# A table of Fermi velocity, density of states near the Fermi level and degree of spin polarisation near the Fermi level for crystals that contain cobalt

We calculated the Fermi velocity, density of states near the Fermi level and degree of spin polarisation near the Fermi level of 13 crystals that contain cobalt using LDA as implemented in GPAW 26.7.0. The table below collects the values. The structures used here had first been relaxed with PBE. No calculation was needed for the mean atomic mass, which followed from each formula.

```
crystal             mean atomic mass (u)  mean Fermi velocity (×10⁵ m/s)  DOS within 0.2 eV of the Fermi level (states/eV per atom)  degree of spin polarisation (%)
MnCoPd (P3m1)                         73                           2.018                                                      1.654                             35.7
MnCoNiPt (Pmmm)                       92                           2.255                                                      1.402                             13.3
CoAuC2 (Amm2)                         70                           2.457                                                      1.050                             68.3
Co2NiRh (P3m1)                        70                           2.662                                                      1.256                             32.7
CoRh (P3m1)                           81                           2.881                                                      1.352                              9.4
FeCo3 (Cu3Au type)                    58                           2.972                                                      1.228                             52.1
Fe3Co (P4/mmm)                        57                           3.048                                                      0.656                              3.1
CoNiB2 (P4/mmm)                       35                           3.122                                                      0.615                              8.7
CoCuSe2 (P3m1)                        70                           3.187                                                      0.969                             15.4
FeCo2Pd (P4mm)                        70                           3.248                                                      0.903                             60.4
FeCo (CsCl type)                      57                           3.464                                                      0.922                             66.3
ZnCoNiSn (P4mm)                       75                           3.578                                                      0.667                              0.4
CoCu (P3m1)                           61                           4.166                                                      0.629                             44.7
```

The highest degree of spin polarisation near the Fermi level belonged to CoAuC2 (68.3 %), the lowest to ZnCoNiSn (0.4 %). In this table, the density of states near the Fermi level and the degree of spin polarisation near the Fermi level showed no clear relation to each other. The 4 crystals that contain nickel had a mean degree of spin polarisation near the Fermi level of 13.8 %, the rest one of 39.5 %.